### Crystals of the Cu3Au type that contain nickel: Fermi velocity and net spin moment per atom

The table below lists Fermi velocity and net spin moment per atom for 7 crystals of the Cu3Au type that contain nickel, calculated with PBE in CP2K 2026.2. Note on the mass column: it is determined by the formula and involves no calculation.

```
crystal  mean Fermi velocity (×10⁵ m/s)  net moment per atom (μB)  mean atomic mass (u)
Ni3Au                               2.2                     0.428                    93
Ni3Pt                               2.6                     0.647                    93
Ni3Pd                               2.6                     0.626                    71
FeNi3                               3.2                     1.250                    58
MnNi3                               2.7                     1.262                    58
Fe3Ni                               2.7                     2.136                    57
Mn3Ni                               3.3                     0.395                    56
```

There is an inverse tendency between mean atomic mass and Fermi velocity. Where the mean atomic mass is higher, the Fermi velocity is mostly lower. FeNi3 goes against this: its mean atomic mass is higher than that of Fe3Ni (58 u against 57 u), yet its Fermi velocity is higher (3.2 ×10⁵ m/s against 2.7 ×10⁵ m/s). The mean atomic mass of Fe3Ni (57 u) is close to that of Mn3Ni (56 u). Their Fermi velocity values, 2.7 ×10⁵ m/s and 3.3 ×10⁵ m/s, are not.